**Calculated density of states near the Fermi level, work function, band gap and surface energy for films that contain indium**

Calculated values of density of states near the Fermi level, work function, band gap and surface energy follow for 9 films that contain indium. Method: r2SCAN. Program: VASP 6.6.1.

```
crystal,crystal structure,film,DOS within 0.2 eV of the Fermi level (states/eV per atom),work function (eV),band gap (eV),surface energy (J/m²)
Nb8In(100),I4/mmm,9.8 Å,1.125,3.9,0.00,2.59
Ti2In5(100),P4/mbm,9.9 Å,0.838,3.9,0.00,1.18
Ti3In3Ir2(10-10),P-62m,6.3 Å,0.751,4.3,0.00,1.94
Hf2In5(100),P4/mbm,15.3 Å,0.674,3.8,0.00,1.27
In2Ni3Sb2(001),C2/m,5.0 Å,0.593,4.3,0.00,0.55
AlInAs2(10-10),P-3m1,10.0 Å,0.429,5.3,0.00,0.64
GaIn2Te3(100),C2/m,6.4 Å,0.382,4.7,0.00,0.35
ScIn3C3(11-20),P-6m2,9.5 Å,0.374,3.5,0.00,0.28
InAg3(10-10),P-3m1,7.8 Å,0.319,4.2,0.00,0.54
```

Crystals with a higher density of states near the Fermi level mostly have a higher surface energy as well. The trend fails for Ti2In5(100) and Ti3In3Ir2(10-10). Of the two, Ti2In5(100) has the higher density of states near the Fermi level, at 0.838 states/eV per atom against 0.751 states/eV per atom. Yet its surface energy of 1.18 J/m² is lower than the 1.94 J/m² of Ti3In3Ir2(10-10). The surface energy ranges from 0.28 J/m² for ScIn3C3(11-20) to 2.59 J/m² for Nb8In(100).